11 crystals of space group R3m were calculated with SevenNet-0+D3(BJ) in SevenNet 0.13.0. The table gives their volume per atom and density. The mean atomic mass is derived from the composition alone, not from the calculations.

```
crystal      volume per atom (Å³)  mean atomic mass (u)  density (g/cm³)
KBrO3                      17.271                  33.4            3.211
Al2SbP                     23.935                  51.7            3.585
MnCdSe2                    26.756                  81.3            5.047
MoS2                       17.134                  53.4            5.171
MnCdS2                     23.082                  57.9            4.163
In4TeSeS2                  28.575                  91.2            5.302
InSb3Te4Se2                29.228                 114.8            6.525
YBiTe3                     33.312                 136.1            6.786
Mg2Zn3O5                   12.074                  32.5            4.466
MnCdTe2                    32.398                 105.6            5.414
SrTiO3                     12.031                  36.7            5.065
```

The density ranges from 3.211 g/cm³ for KBrO3 to 6.786 g/cm³ for YBiTe3. Crystals with a higher mean atomic mass mostly have a higher density as well. Counterexample: MnCdS2, mean atomic mass 57.9 u, density 4.163 g/cm³, against SrTiO3, mean atomic mass 36.7 u, density 5.065 g/cm³. The mean atomic mass is higher for MnCdS2, the density lower. The lower density of MnCdS2 comes from the room its atoms take up. Its volume per atom is 23.082 Å³, compared with 12.031 Å³ for SrTiO3, and this more than offsets the heavier atoms. The same holds for Al2SbP and Mg2Zn3O5. With 51.7 u, Al2SbP has a higher mean atomic mass than Mg2Zn3O5 at 32.5 u, but its density of 3.585 g/cm³ is lower than the value of 4.466 g/cm³ found for Mg2Zn3O5. Density is mean atomic mass divided by volume per atom. For Al2SbP the atoms are heavier than for Mg2Zn3O5, but the volume per atom is 23.935 Å³ against 12.074 Å³. The larger volume is why Al2SbP ends up less dense.